A table of films with (11-20) faces that contain germanium with their band gap and electron affinity

In this exercise we examine 10 films with (11-20) faces that contain germanium. The table reports their band gap and electron affinity, each calculated with PBE as implemented in CP2K. The crystal structures used here had previously been relaxed with PBEsol.

```
crystal            crystal structure             film  band gap (eV)  electron affinity (eV)
SiGe2(11-20)                    P3m1  5.9 Å, H-capped           1.50                     3.2
Mg4SiGe(11-20)                  R-3m            9.0 Å           0.47                     3.4
Si2GeSn(11-20)                   R3m  8.1 Å, H-capped           1.13                     3.5
SiGe2Sn(11-20)                   R3m  8.2 Å, H-capped           1.12                     3.5
GeSnTe2(11-20)                   R3m            8.6 Å           0.41                     3.8
Ge4SnTe4Se(11-20)                R3m            8.4 Å           0.63                     4.0
GePb2C(11-20)                    R3m            4.0 Å           0.48                     4.0
GeSn2Te2S(11-20)                P3m1            6.3 Å           0.35                     4.1
SiGe2C(11-20)                   P3m1            3.5 Å           0.45                     4.5
ZnGeN2(11-20)                   P3m1            7.9 Å           0.18                     5.0
```

In most cases, the crystals whose electron affinity is larger are those whose band gap is smaller. The tendency does not hold in every case. Compare Ge4SnTe4Se(11-20) and Mg4SiGe(11-20): the former has the larger electron affinity (4.0 eV against 3.4 eV), but its band gap is larger (0.63 eV against 0.47 eV).

Grouping the table, we obtain a mean electron affinity of 3.6 eV for the 5 crystals that contain silicon and of 4.2 eV for all others. The largest electron affinity in the table belongs to ZnGeN2(11-20) (5.0 eV), the smallest to SiGe2(11-20) (3.2 eV).